# The net spin moment per atom, maximum zone-centre phonon frequency without LO shift and lattice parameter a of crystals with the Heusler structure from calculation

The calculations used HSE06 as implemented in the unnamed code. They were carried out for 6 crystals with the Heusler structure. The table gives the resulting net spin moment per atom, maximum zone-centre phonon frequency without LO shift and lattice parameter a.

```
crystal  net moment per atom (μB)  max. phonon at Γ, no LO shift (cm⁻¹)   a (Å)
AlFeCo2                       1.3                                   350  5.6869
CrCo2Ge                       1.0                                   285  5.6877
MnCo2Ge                       1.3                                   280  5.7214
Al2CoNi                       0.4                                   340  5.7535
MnAlCu2                       1.0                                   259  6.0142
FeCo2Pb                       1.6                                   189  6.1323
```

Sorted by lattice parameter a, the table starts with AlFeCo2 at 5.6869 Å. It ends with FeCo2Pb at 6.1323 Å. In most pairs of crystals, the one with the higher maximum zone-centre phonon frequency without LO shift has the smaller lattice parameter a. Compare Al2CoNi with CrCo2Ge. Al2CoNi has the higher maximum zone-centre phonon frequency without LO shift of the two, 340 cm⁻¹ against 285 cm⁻¹. Its lattice parameter a is still larger, 5.7535 Å against 5.6877 Å. This pair is an exception.